# Comparing crystals that contain fluorine by formation energy, volume per atom and maximum atomic spin moment

None of the numbers below were measured. The formation energy, volume per atom and maximum atomic spin moment of these 10 crystals that contain fluorine were calculated with PBE+U in VASP 6.6.1. One property here is not a result of the calculations at all: the mean atomic mass follows from the formula alone.

```
crystal     structure  formation energy (eV/atom)  volume per atom (Å³)  max. spin moment of an atom (μB)  mean atomic mass (u)
V2NiO3F3           Pc                      -2.504                 11.35                              1.93                  29.5
BaInCoF7         C2/c                      -3.099                 14.82                              2.78                  44.4
Rb3VF8         P6_3mc                      -2.960                 17.78                              0.00                  38.3
Zn2FeAgF7        Imma                      -2.304                 13.12                              3.80                  38.9
VCrO3F2          Cmcm                      -2.569                 14.74                              2.91                  27.0
CsMnNiF5         C2/c                      -2.704                 16.21                              4.66                  42.7
MnPbF4         I4_1/a                      -2.802                 15.97                              4.67                  56.4
NaLiVF6            P1                      -3.146                 12.81                              0.98                  21.7
K4CaNi3F12       Cmmm                      -2.925                 14.52                              1.85                  30.0
Na3Li2FeF8       R-3m                      -2.935                 12.91                              4.42                  20.8
```

Rb3VF8 has the largest volume per atom in the table, at 17.78 Å³, and V2NiO3F3 the smallest, at 11.35 Å³. There is a clear tendency here for a higher mean atomic mass to come with a larger volume per atom. BaInCoF7 and Rb3VF8 go against this trend. BaInCoF7 has the higher mean atomic mass (44.4 u against 38.3 u), yet its volume per atom is smaller, at 14.82 Å³ against 17.78 Å³. The mean atomic mass barely differs between Rb3VF8 (38.3 u) and Zn2FeAgF7 (38.9 u), but the volume per atom clearly does, at 17.78 Å³ and 13.12 Å³. Whether all of these crystals can be made remains an open question that calculations of this kind do not answer, and some exist only on paper.